Below are band gaps for 7 crystals that contain oxygen. The values were computed with BLYP, using SIESTA. All crystal structures come from a prior relaxation with LDA. Unlike the other values, the mean atomic mass is not computed. It is derived from the formula.

```
crystal    structure  mean atomic mass (u)  band gap (eV)
V2IrRuO8        P2/m                 43.60          0.000
HfSiO4          Cmmm                 45.10          1.914
VIrRu2O8          Pm                 47.77          0.000
IrRu3O8         P2/m                 51.95          0.000
Ba2TiSnO6     P4/mmm                 53.72          2.483
ZrHfO4          Pmmn                 55.62          4.189
TiSnPb2O6     P4/mmm                 67.70          2.471
```

For Ba2TiSnO6 and TiSnPb2O6, band gap is almost the same (2.483 eV, 2.471 eV), while mean atomic mass is clearly not (53.72 u, 67.70 u). Band gap and mean atomic mass tend to rise together: where band gap is larger, mean atomic mass is mostly higher. HfSiO4 and IrRu3O8 depart from this. The band gap of HfSiO4 is larger (1.914 eV against 0.000 eV), but its mean atomic mass is lower (45.10 u against 51.95 u). With BLYP, calculated band gaps usually fall below measurement.